### Films with (110) faces: band gap and ionisation energy

The table below lists the band gap and ionisation energy of 8 films with (110) faces, all calculated with LDA in SIESTA 5.4.2. Structural relaxation was carried out earlier with PBE and not repeated for these calculations.

```
crystal          crystal structure    film  band gap (eV)  ionisation energy (eV)
MgSnAs2(110)                 I-42d   6.5 Å           0.49                     5.2
Pb6Te2SeS3(110)               P2/m   7.6 Å           0.67                     5.0
AlAs(110)              zinc blende  18.2 Å           0.95                     5.4
GeSe2(110)                   I-42d   8.5 Å           1.41                     6.2
CuBS2(110)                   I-42d   7.1 Å           1.48                     5.5
MgSiN2(110)                  I-42d   9.8 Å           2.62                     5.5
MgCO3(110)                    Pnma   4.7 Å           3.94                     6.8
HfSiO4(110)               I4_1/amd   9.4 Å           4.19                     8.1
```

There is a tendency, rather than a strict rule, for a larger band gap to accompany a higher ionisation energy. Compare MgSiN2(110) with GeSe2(110). The band gap is 2.62 eV for MgSiN2(110) and 1.41 eV for GeSe2(110), so MgSiN2(110) has the larger band gap, but its ionisation energy is lower: 5.5 eV against 6.2 eV.